## Computed volume per atom and density for crystals of space group R-3m that contain oxygen

Using LAK as implemented in VASP, we computed the volume per atom and density of 10 crystals of space group R-3m that contain oxygen. The table below summarizes these values.

| crystal | volume per atom (Å³) | density (g/cm³) |
|---|---|---|
| B6O | 7.39 | 2.6 |
| KLaO2 | 18.92 | 4.6 |
| NaLaO2 | 16.34 | 4.9 |
| RbLaO2 | 20.20 | 5.3 |
| Mo2As2O | 20.78 | 5.7 |
| InCuO2 | 14.25 | 6.1 |
| CeSnO4 | 12.45 | 7.2 |
| CoPdO2 | 10.87 | 7.5 |
| AgBiO2 | 19.07 | 7.6 |
| HfSiO4 | 9.41 | 8.0 |

Within this table, the density and the volume per atom show no clear relation to each other. The density of a crystal follows from two quantities, the mean atomic mass and the volume per atom. Dividing the first, in u, by the second, in Å³, and multiplying by 1.6605 yields g/cm³. Of the entries, 3 crystals contain lanthanum, and their mean density is 4.9 g/cm³, whereas the remaining crystals average 6.4 g/cm³. Along NaLaO2 4.9 g/cm³, KLaO2 4.6 g/cm³, RbLaO2 5.3 g/cm³, in which only one element changes down its group, the density follows no steady trend. With an almost equal density, 7.5 g/cm³ for CoPdO2 and 7.6 g/cm³ for AgBiO2, the two crystals still differ clearly in their volume per atom: 10.87 Å³ against 19.07 Å³.